This table covers 16 crystals that contain lithium. The columns give formation energy, density and mean nearest-neighbour distance, calculated with PBE using GPAW. The mean atomic mass column is derived from the formula alone.

```
crystal                formation energy (eV/atom)  density (g/cm³)  mean atomic mass (u)  mean nearest-neighbour distance (Å)
Li2CeAs2 (P-3m1)                           −0.993              4.6                    61                                 2.72
LiGa3 (Cu3Au type)                         −0.188              5.2                    54                                 2.89
NaLiTa2O6 (R32)                            −2.634              7.0                    49                                 2.04
LiGaSeS (I2_12_12_1)                       −0.974              3.5                    47                                 2.39
LiGaAsCl (I2_12_12_1)                      −0.752              3.3                    47                                 2.42
LiZn3B (P6/mmm)                             0.235              5.1                    43                                 2.33
Li2AlGaGe2 (F-43m)                         −0.270              3.9                    43                                 2.61
LiNbS2 (P6_3/mmc)                          −1.353              4.3                    41                                 2.52
LiBe4Ag3P4 (I4mm)                          −0.181              4.7                    41                                 2.35
Li4Mg8Ga3Ag (Pm-3m)                        −0.200              3.0                    34                                 2.87
LiMg2Ga (Heusler)                          −0.172              2.8                    31                                 2.90
LiNiSi2 (Cmcm)                             −0.273              3.5                    30                                 2.42
Li3GeC2 (Imm2)                              0.299              2.1                    20                                 1.90
SrCaLi2H6 (P4/mmm)                         −0.482              2.4                    15                                 2.00
Li9Al4 (P-1)                               −0.161              1.3                    13                                 2.70
NaLiSiH6 (F-43m)                           −0.081              1.2                     7                                 1.74
```

NaLiTa2O6 has the highest density in the table, at 7.0 g/cm³. NaLiSiH6 has the lowest, at 1.2 g/cm³. Where the density is higher, the mean atomic mass is usually higher too. The tendency does not hold for LiNbS2 and LiGaAsCl. LiNbS2 has a higher density (4.3 g/cm³ vs. 3.3 g/cm³). Its mean atomic mass is nonetheless lower (41 u vs. 47 u). LiGaAsCl is less dense than LiNbS2, although its atoms are heavier. Its atoms take up more room, with 23.60 Å³ per atom against 15.91 Å³. Density is mean atomic mass over volume per atom, so the larger volume accounts for the difference.